Crystals that contain tungsten: density, formation energy and mean nearest-neighbour distance

The table gives density, formation energy and mean nearest-neighbour distance of 13 crystals that contain tungsten. These are calculated values, obtained with PBE+D3(BJ) in GPAW. Mean atomic mass comes from the chemical formula, not from the calculations.

| crystal | structure | density (g/cm³) | mean atomic mass (u) | formation energy (eV/atom) | mean nearest-neighbour distance (Å) |
|---|---|---|---|---|---|
| WAs2 | I4/mmm | 10.626 | 111 | 0.19 | 2.6564 |
| WTe2 | Pmn2_1 | 9.907 | 146 | −0.09 | 2.7405 |
| TiRe2WTe8 | Pm | 9.386 | 135 | −0.18 | 2.7067 |
| WMoTe4 | P2_1/m | 9.015 | 132 | −0.18 | 2.7317 |
| W3MoSe8 | Cmcm | 8.950 | 107 | −0.59 | 2.5312 |
| TiW3Se5S3 | P3m1 | 7.899 | 91 | −0.80 | 2.4729 |
| HfW2S6 | P3m1 | 7.394 | 82 | −1.07 | 2.4529 |
| WSnTeS3 | P-6m2 | 6.910 | 88 | −0.44 | 2.6664 |
| WMo3Se3S5 | P3m1 | 6.629 | 72 | −0.87 | 2.4341 |
| WMoS4 | Cm | 6.537 | 68 | −0.99 | 2.4018 |
| NbMnW2S8 | P3m1 | 6.190 | 64 | −0.91 | 2.3890 |
| ZrWS4 | P-6m2 | 5.788 | 67 | −1.14 | 2.4838 |
| HfTi2WS8 | P-6m2 | 5.245 | 60 | −1.21 | 2.4536 |

The formation energy ranges from −1.21 eV/atom for HfTi2WS8 to 0.19 eV/atom for WAs2. In most cases, a higher density goes with a higher formation energy. The trend fails for TiW3Se5S3 and WSnTeS3. Of the two, TiW3Se5S3 has the higher density, at 7.899 g/cm³ against 6.910 g/cm³. Yet its formation energy of −0.80 eV/atom is lower than the −0.44 eV/atom of WSnTeS3. For crystals that contain sulfur (8 of them), the average formation energy is −0.93 eV/atom. For the others it is −0.17 eV/atom. Not every crystal here is known to be possible to make. Some exist only on paper. Calculations of this kind do not settle that.